# Computed mean nearest-neighbour distance and heat capacity at 300 K of crystals that contain zinc

The following table reports calculated values of the mean nearest-neighbour distance and heat capacity at 300 K for 6 crystals that contain zinc, obtained at the PBEsol level in Quantum ESPRESSO 7.5.

| crystal | structure | mean nearest-neighbour distance (Å) | isobaric heat capacity at 300 K (J/(K·mol of atoms)) |
|---|---|---|---|
| ZnGeN2 | R3m | 1.872 | 18 |
| ZnHg3S4 | P-43m | 2.414 | 23 |
| LiZnAs | half-Heusler | 2.548 | 23 |
| ZnHgTeSe | Pmm2 | 2.567 | 24 |
| Li2ZnCdAs2 | P-4m2 | 2.605 | 23 |
| Na2MgZnAs2 | P-4m2 | 2.750 | 24 |

The data suggest that the mean nearest-neighbour distance is generally larger in crystals whose heat capacity at 300 K is higher. One departure from the trend concerns ZnHgTeSe and Li2ZnCdAs2. Although the heat capacity at 300 K of ZnHgTeSe is higher, at 24 J/(K·mol of atoms) compared with 23 J/(K·mol of atoms), its mean nearest-neighbour distance is smaller, 2.567 Å against 2.605 Å. The largest mean nearest-neighbour distance in the set belongs to Na2MgZnAs2 (2.750 Å), and the smallest to ZnGeN2 (1.872 Å).